# Crystals that contain hafnium, calculated density and volume per atom

In the table below, 12 crystals that contain hafnium are listed together with their density and volume per atom, which were calculated with r2SCAN using the unnamed plane-wave code. The mean atomic mass is included for reference. It is obtained from the formula, not from the calculations.

| crystal | structure | mean atomic mass (u) | density (g/cm³) | volume per atom (Å³) |
|---|---|---|---|---|
| Hf2Ti4C3N3 | Cm | 52.21 | 8.19 | 10.59 |
| Zr2HfSnS2O6 | Fmm2 | 53.31 | 5.98 | 14.80 |
| Hf2TiSnO8 | P2 | 54.30 | 6.78 | 13.30 |
| SrHfO3 | P4/mbm | 62.82 | 7.61 | 13.71 |
| ZrHfNb2N4 | Pmm2 | 63.94 | 9.48 | 11.20 |
| ZrHf3Nb4N8 | P-6m2 | 69.40 | 10.33 | 11.16 |
| HfNbCN | R3m | 74.35 | 10.72 | 11.52 |
| HfVZn6 | P4/mmm | 77.71 | 8.75 | 14.74 |
| Hf2Si2SeS | P4mm | 87.36 | 8.18 | 17.74 |
| HfNbSi | Ima2 | 99.83 | 9.58 | 17.31 |
| Hf3VCo4 | Im-3m | 102.77 | 11.41 | 14.96 |
| Zr4Hf2Ni3Pt3Ge6 | P-4m2 | 106.61 | 9.78 | 18.10 |

The volume per atom ranges from 10.59 Å³ for Hf2Ti4C3N3 to 18.10 Å³ for Zr4Hf2Ni3Pt3Ge6. Crystals with a larger volume per atom mostly have a higher mean atomic mass as well. An exception is found in Zr2HfSnS2O6 and ZrHf3Nb4N8: Zr2HfSnS2O6 has the larger volume per atom of the two (14.80 Å³ against 11.16 Å³), yet its mean atomic mass is lower than that of ZrHf3Nb4N8 (53.31 u against 69.40 u). A similar volume per atom does not imply a similar mean atomic mass: Zr2HfSnS2O6 and Hf3VCo4, at 14.80 Å³ and 14.96 Å³, have a mean atomic mass of 53.31 u and 102.77 u respectively.

The calculations do not establish that every crystal listed can be made. Some are hypothetical and exist only on paper.